The table below gives the mean nearest-neighbour distance, density and minimum direct gap of 15 crystals that contain aluminium, as calculated with rev-vdW-DF2 in VASP. The mean atomic mass is not a result of the calculations but follows directly from the formula.

| crystal | structure | mean nearest-neighbour distance (Å) | density (g/cm³) | minimum direct gap (eV) | mean atomic mass (u) |
|---|---|---|---|---|---|
| AlB5N6 | Pm | 1.468 | 2.5 | 2.490 | 13.76 |
| Al3B5N8 | Pm | 1.525 | 2.4 | 2.161 | 15.44 |
| AlBN2 | P-3m1 | 1.660 | 2.2 | 2.011 | 16.45 |
| AlPN2 | C2/m | 1.718 | 2.9 | 1.647 | 21.49 |
| ScAlBN3 | P3m1 | 1.805 | 3.6 | 1.375 | 20.79 |
| AlGa2N3 | Imm2 | 1.916 | 5.1 | 2.385 | 34.74 |
| AlIn2N3 | Cmcm | 2.008 | 6.2 | 0.555 | 49.77 |
| Sc3AlN4 | Pmmm | 2.166 | 4.2 | 0.283 | 27.23 |
| Al3PSeS2 | Cm | 2.318 | 2.6 | 1.620 | 36.43 |
| AlSiS | R-3m | 2.340 | 2.2 | 1.375 | 29.04 |
| ScAlCl6 | R3 | 2.358 | 2.5 | 3.735 | 35.58 |
| AlSnPS | P3m1 | 2.446 | 3.6 | 0.730 | 52.18 |
| AlGaSbP | Pmm2 | 2.479 | 4.2 | 0.325 | 62.36 |
| AlSiTe | R-3m | 2.511 | 3.7 | 1.174 | 60.89 |
| AlIn2Se3 | P1 | 2.516 | 4.8 | 0.694 | 82.26 |

Where the mean nearest-neighbour distance is larger, the mean atomic mass is mostly higher too. This does not hold for AlSiS and AlIn2N3. The mean nearest-neighbour distance of AlSiS is larger (2.340 Å against 2.008 Å), but its mean atomic mass is lower, at 29.04 u against 49.77 u. The mean nearest-neighbour distance is largest for AlIn2Se3 (2.516 Å) and smallest for AlB5N6 (1.468 Å).